For 10 crystals that contain nitrogen I calculated Fermi velocity and density with AM05. The runs were done in SIESTA, and the results are in the table. The average atomic mass column is taken from the chemical formula, not computed.

```
crystal  structure  mean Fermi velocity (×10⁵ m/s)  mean atomic mass (u)  density (g/cm³)
Ti2CN       P4/mmm                            6.19                 30.44            5.264
CrInCN      P4/mmm                            3.45                 48.21            7.118
ZrInCN      P4/mmm                            7.45                 58.02            7.445
TiMoN2       P-6m2                            2.73                 42.96            7.449
VMoN2       P4/mmm                            3.97                 43.73            7.827
VMoN2        P-6m2                            3.80                 43.73            7.934
NbMoN2       P-3m1                            6.15                 54.22            8.834
HfMoN2      P4/mmm                            5.13                 75.61           11.776
WMoN2         Pmm2                            5.65                 76.95           12.764
WMoN           R3m                            4.11                 97.93           13.726
```

Density ranges from 5.264 g/cm³ for Ti2CN to 13.726 g/cm³ for WMoN. Sorting by density roughly sorts by mean atomic mass as well, with a higher density usually meaning a higher mean atomic mass.

Compare VMoN2 (P-6m2) with ZrInCN: density 7.934 g/cm³ against 7.445 g/cm³, so VMoN2 (P-6m2) has the higher density. Its mean atomic mass, 43.73 u, is still lower than the 58.02 u of ZrInCN. Why is ZrInCN less dense than VMoN2 (P-6m2) with heavier atoms? The volume per atom is 12.939 Å³ for ZrInCN and 9.152 Å³ for VMoN2 (P-6m2), and density is mean atomic mass over that volume. The volume term wins. Another case of this kind concerns TiMoN2 and CrInCN. Of the two, TiMoN2 has the higher density, 7.449 g/cm³ as opposed to 7.118 g/cm³, whereas its mean atomic mass is lower: 42.96 u against 48.21 u for CrInCN. Volume per atom: 11.246 Å³ for CrInCN, 9.576 Å³ for TiMoN2. With density equal to mean atomic mass over volume per atom, this difference is what makes CrInCN less dense, even though its atoms are heavier. For the 7 entries that contain molybdenum, the average density comes to 10.044 g/cm³, and for the remainder to 6.609 g/cm³.